### Mean nearest-neighbour distance, effective electron mass and maximum zone-centre phonon frequency without LO shift for crystals that contain potassium

Below you will find 14 crystals that contain potassium. Their mean nearest-neighbour distance, effective electron mass and maximum zone-centre phonon frequency without LO shift were computed with PBEsol in VASP 6.6.1.

```json
[
  {"crystal": "KNa2BiF6", "structure": "Fm-3m", "mean nearest-neighbour distance (Å)": 2.473, "electron mass (mₑ)": 1.42, "max. phonon at Γ, no LO shift (cm⁻¹)": 487.97},
  {"crystal": "KAgO2", "structure": "Cmcm", "mean nearest-neighbour distance (Å)": 2.155, "electron mass (mₑ)": 1.06, "max. phonon at Γ, no LO shift (cm⁻¹)": 590.89},
  {"crystal": "K2Al2Sb2O7", "structure": "P-3m1", "mean nearest-neighbour distance (Å)": 1.962, "electron mass (mₑ)": 0.68, "max. phonon at Γ, no LO shift (cm⁻¹)": 987.12},
  {"crystal": "K4HF3", "structure": "P4/mmm", "mean nearest-neighbour distance (Å)": 2.655, "electron mass (mₑ)": 0.64, "max. phonon at Γ, no LO shift (cm⁻¹)": 715.79},
  {"crystal": "KLiS2", "structure": "P3m1", "mean nearest-neighbour distance (Å)": 2.550, "electron mass (mₑ)": 0.62, "max. phonon at Γ, no LO shift (cm⁻¹)": 465.57},
  {"crystal": "KLaZr2O6", "structure": "P4/mmm", "mean nearest-neighbour distance (Å)": 2.217, "electron mass (mₑ)": 0.56, "max. phonon at Γ, no LO shift (cm⁻¹)": 756.64},
  {"crystal": "KLiNb2O6", "structure": "R32", "mean nearest-neighbour distance (Å)": 2.068, "electron mass (mₑ)": 0.48, "max. phonon at Γ, no LO shift (cm⁻¹)": 891.52},
  {"crystal": "KCaZrTaO6", "structure": "F-43m", "mean nearest-neighbour distance (Å)": 2.165, "electron mass (mₑ)": 0.46, "max. phonon at Γ, no LO shift (cm⁻¹)": 905.46},
  {"crystal": "K2Be2SbAs", "structure": "P-6m2", "mean nearest-neighbour distance (Å)": 2.708, "electron mass (mₑ)": 0.45, "max. phonon at Γ, no LO shift (cm⁻¹)": 586.24},
  {"crystal": "K2ZnO2", "structure": "Immm", "mean nearest-neighbour distance (Å)": 2.261, "electron mass (mₑ)": 0.40, "max. phonon at Γ, no LO shift (cm⁻¹)": 502.46},
  {"crystal": "K2TaNbO6", "structure": "P4/mmm", "mean nearest-neighbour distance (Å)": 2.157, "electron mass (mₑ)": 0.39, "max. phonon at Γ, no LO shift (cm⁻¹)": 819.46},
  {"crystal": "KInBrCl", "structure": "P4mm", "mean nearest-neighbour distance (Å)": 3.254, "electron mass (mₑ)": 0.33, "max. phonon at Γ, no LO shift (cm⁻¹)": 137.80},
  {"crystal": "CsKMgSe2", "structure": "P-4m2", "mean nearest-neighbour distance (Å)": 2.977, "electron mass (mₑ)": 0.29, "max. phonon at Γ, no LO shift (cm⁻¹)": 250.19},
  {"crystal": "KNa2P", "structure": "Heusler", "mean nearest-neighbour distance (Å)": 3.102, "electron mass (mₑ)": 0.12, "max. phonon at Γ, no LO shift (cm⁻¹)": 168.37}
]
```

On the whole, a higher maximum zone-centre phonon frequency without LO shift goes with a smaller mean nearest-neighbour distance in this table. Expect some exceptions. The tendency does not hold for K4HF3 and K2ZnO2. The maximum zone-centre phonon frequency without LO shift of K4HF3 is 715.79 cm⁻¹ and that of K2ZnO2 is 502.46 cm⁻¹, but the mean nearest-neighbour distance of K4HF3 (2.655 Å) is larger than that of K2ZnO2 (2.261 Å). Among these crystals, KInBrCl has the largest mean nearest-neighbour distance (3.254 Å) and K2Al2Sb2O7 the smallest (1.962 Å). KAgO2 and K2Be2SbAs have nearly the same maximum zone-centre phonon frequency without LO shift (590.89 cm⁻¹ and 586.24 cm⁻¹), but their mean nearest-neighbour distance differs clearly: 2.155 Å against 2.708 Å.